# A data brief on films that contain cobalt: density of states near the Fermi level and net spin moment per atom

This brief collects calculated values of density of states near the Fermi level and net spin moment per atom for 12 films that contain cobalt. All calculations were done with LDA (VWN) in FLEUR. These calculations start from structures that had already been relaxed with PBEsol.

| crystal | crystal structure | film | DOS within 0.2 eV of the Fermi level (states/eV per atom) | net moment per atom (μB) |
|---|---|---|---|---|
| FeCo(100) | Cmmm | 6.9 Å | 1.1 | 2.22 |
| Co3Ni(001) | – | 14 Å, Ni at the surface | 1.3 | 1.36 |
| Co3Ag(100) | Pmmn | 8.2 Å | 1.2 | 1.29 |
| Co3NiPd(001) | – | 8 Å, Ni at the surface | 1.4 | 1.28 |
| Co3Pd2(001) | – | 8 Å, Pd at the surface | 1.2 | 1.23 |
| CoNi(110) | P4/mmm | 3.5 Å | 1.7 | 1.23 |
| Co3Rh(001) | – | 14 Å, Rh at the surface | 1.5 | 1.22 |
| CoRh(11-20) | WC type | 7.9 Å | 1.7 | 1.19 |
| Co3CuPd(001) | – | 8 Å, Cu at the surface | 1.2 | 1.10 |
| CoNiPt2(110) | Pmmm | 8.6 Å | 1.3 | 0.81 |
| CoCu(10-10) | P-3m1 | 8.6 Å | 0.7 | 0.79 |
| CoPt2Ir(010) | – | 8 Å, Co at the surface | 1.6 | 0.55 |

Of all entries, CoPt2Ir(010) shows the smallest net spin moment per atom, 0.55 μB, while FeCo(100) shows the largest, 2.22 μB. No clear trend links the net spin moment per atom to the density of states near the Fermi level in the data shown.